**Computed band gap, formation energy and mean nearest-neighbour distance of crystals that contain oxygen**

Calculated values of band gap, formation energy and mean nearest-neighbour distance follow for 8 crystals that contain oxygen. Method: PBE. Program: VASP. Expect the PBE band gaps to be smaller than measured gaps, as is usual for this method.

| crystal | structure | band gap (eV) | formation energy (eV/atom) | mean nearest-neighbour distance (Å) |
|---|---|---|---|---|
| LaTiAsO6 | P312 | 2.569 | -2.56 | 1.946 |
| NbCu2SbO6 | R-3 | 0.423 | -1.45 | 2.001 |
| Rb2Al2Sb2O7 | P-3m1 | 3.604 | -2.16 | 2.004 |
| Li2BiSbO6 | R3 | 1.617 | -1.45 | 2.049 |
| Sr2VIrO6 | I4/m | 0.170 | -2.21 | 2.060 |
| RbIO4 | F-43m | 2.365 | -0.65 | 2.089 |
| Na4RhO4 | I4/m | 0.520 | -1.23 | 2.092 |
| GaInCd2O5 | P6_3/mmc | 0.250 | -1.37 | 2.107 |

Sorting by formation energy roughly sorts by mean nearest-neighbour distance too. A higher formation energy mostly means a larger mean nearest-neighbour distance. An exception: NbCu2SbO6 has a higher formation energy than Sr2VIrO6 (-1.45 eV/atom, -2.21 eV/atom), but a smaller mean nearest-neighbour distance (2.001 Å, 2.060 Å). GaInCd2O5 has the largest mean nearest-neighbour distance in the table, at 2.107 Å. LaTiAsO6 has the smallest, at 1.946 Å.